**Films with (010) faces, calculated electron affinity, band gap and ionisation energy**

Calculated electron affinity, band gap and ionisation energy for 16 films with (010) faces. Method PBEsol+D3(BJ), program GPAW. Structures relaxed beforehand with PBEsol.

| crystal | crystal structure | film | electron affinity (eV) | band gap (eV) | ionisation energy (eV) |
|---|---|---|---|---|---|
| Zn3HgS4(010) | Cm | 7.7 Å | 4.096 | 2.0 | 6.1 |
| Al2In2BAs5(010) | Cm | 7.9 Å | 4.337 | 0.8 | 5.2 |
| Si2GeC(010) | Cm | 3.4 Å | 4.041 | 0.8 | 4.8 |
| NaLiH4N2(010) | Fdd2 | 8.4 Å | 1.689 | 2.3 | 4.0 |
| Ga2InAsP2(010) | Imm2 | 4.0 Å | 3.769 | 1.2 | 5.0 |
| SiO2(010) | Cc | 4.4 Å | 2.159 | 5.9 | 8.0 |
| GeTe2O6(010) | P2_1/c | 13.7 Å | 4.162 | 2.4 | 6.5 |
| Ga3SbAs2(010) | Imm2 | 12.3 Å | 3.935 | 0.6 | 4.5 |
| Li5BrCl4(010) | Immm | 5.1 Å | 0.736 | 5.4 | 6.1 |
| Ca2HF3(010) | – | 7 Å, H at the surface | 1.049 | 4.7 | 5.7 |
| CsPbBr3(010) | Pnma | 9.1 Å | 2.755 | 3.1 | 5.9 |
| Ca2ClF3(010) | – | 7 Å, Cl at the surface | 2.020 | 6.0 | 8.0 |
| ZnCd2SeS2(010) | Imm2 | 12.1 Å | 4.307 | 1.5 | 5.8 |
| BaCSNCl(010) | P2_1/m | 9.1 Å | 1.757 | 3.9 | 5.7 |
| AlGa2SbAs2(010) | Imm2 | 4.1 Å | 3.925 | 1.1 | 5.0 |
| MgCdSe2(010) | Pmn2_1 | 8.5 Å | 4.106 | 2.1 | 6.2 |

In most rows a larger band gap goes with a higher ionisation energy. NaLiH4N2(010) vs Al2In2BAs5(010): the band gap of NaLiH4N2(010) is larger (2.3 eV vs 0.8 eV), its ionisation energy lower (4.0 eV vs 5.2 eV). Contrary to the trend. 3 crystals contain chlorine. Their mean band gap is 5.1 eV, against 2.2 eV for the rest. Ca2ClF3(010) has the largest band gap in the table, 6.0 eV. Ga3SbAs2(010) has the smallest, 0.6 eV.